Calculated surface energy and mean nearest-neighbour distance of films with (010) faces

Here we have calculated the surface energy and mean nearest-neighbour distance for 9 films with (010) faces, using SevenNet-l3i5 as the method and SevenNet as the program, and collected the results in a table.

```
crystal        crystal structure    film  surface energy (J/m²)  mean nearest-neighbour distance (Å)
Ca4TeCI2(010)               C2/m  10.4 Å                   0.37                                 2.72
Cu2PdPt(010)                C2/m   5.5 Å                   1.66                                 2.57
ScNbSi4(010)                Amm2   5.5 Å                   1.77                                 2.54
Ga4SbAs3(010)                 Cm   6.1 Å                   0.46                                 2.47
CoNiGe2(010)              Pmn2_1  10.6 Å                   1.54                                 2.37
ZrHfTiN3(010)               Imm2   6.7 Å                   1.45                                 2.17
Nb2WCN2(010)                Amm2   8.8 Å                   2.30                                 2.15
CoB(010)                    Cmcm   7.1 Å                   2.33                                 1.97
CoNiB2(010)                 Amm2   5.7 Å                   2.39                                 1.93
```

The mean nearest-neighbour distance and the surface energy generally move in opposite directions here: where the mean nearest-neighbour distance is larger, the surface energy is usually lower. We should not expect the rule to hold for every pair. For ScNbSi4(010) and ZrHfTiN3(010), the mean nearest-neighbour distance values are 2.54 Å and 2.17 Å, so ScNbSi4(010) has the larger one, but the surface energy values are 1.77 J/m² and 1.45 J/m², and the surface energy of ScNbSi4(010) is higher.